Listed below are 14 crystals that contain gallium together with their band gap, effective electron mass and effective hole mass, as obtained from calculations with rSCAN in VASP 6.6.1.

| crystal | band gap (eV) | electron mass (mₑ) | hole mass (mₑ) |
|---|---|---|---|
| GaInBi2O6 (P-6m2) | 1.6 | 0.401 | 1.309 |
| AlGaAg2O4 (C2/m) | 0.8 | 0.281 | 1.135 |
| AlGaO3 (R3m) | 3.4 | 0.357 | 0.876 |
| LiGaSeS (I2_12_12_1) | 3.1 | 0.314 | 0.577 |
| AlGa2N3 (I-4m2) | 2.9 | 0.227 | 0.517 |
| AlGa2N3 (Imm2) | 3.0 | 0.229 | 0.501 |
| AlGaIn2N4 (Pm) | 1.1 | 0.139 | 0.415 |
| AlGaCu2Se4 (I-4) | 1.0 | 0.121 | 0.341 |
| GaInP2 (P-4m2) | 1.3 | 0.107 | 0.197 |
| GaAlAs2 (P-4m2) | 1.4 | 0.158 | 0.194 |
| AlGa2As3 (Imm2) | 1.4 | 0.080 | 0.168 |
| AlGa2As3 (I-4m2) | 1.3 | 0.080 | 0.166 |
| Al2GaIn2Sb5 (Cm) | 0.7 | 0.048 | 0.111 |
| Al2GaInSb4 (R3m) | 0.4 | 0.050 | 0.107 |

Among the entries, AlGaO3 has the largest band gap, at 3.4 eV, and Al2GaInSb4 has the smallest band gap, at 0.4 eV. The band gap and the effective electron mass show a broad tendency to go together. Crystals with a larger band gap mostly also have a larger effective electron mass. A counterexample is provided by AlGa2As3 (Imm2) and AlGaAg2O4. The former has the larger band gap, 1.4 eV as opposed to 0.8 eV, but the smaller effective electron mass, 0.080 mₑ as opposed to 0.281 mₑ.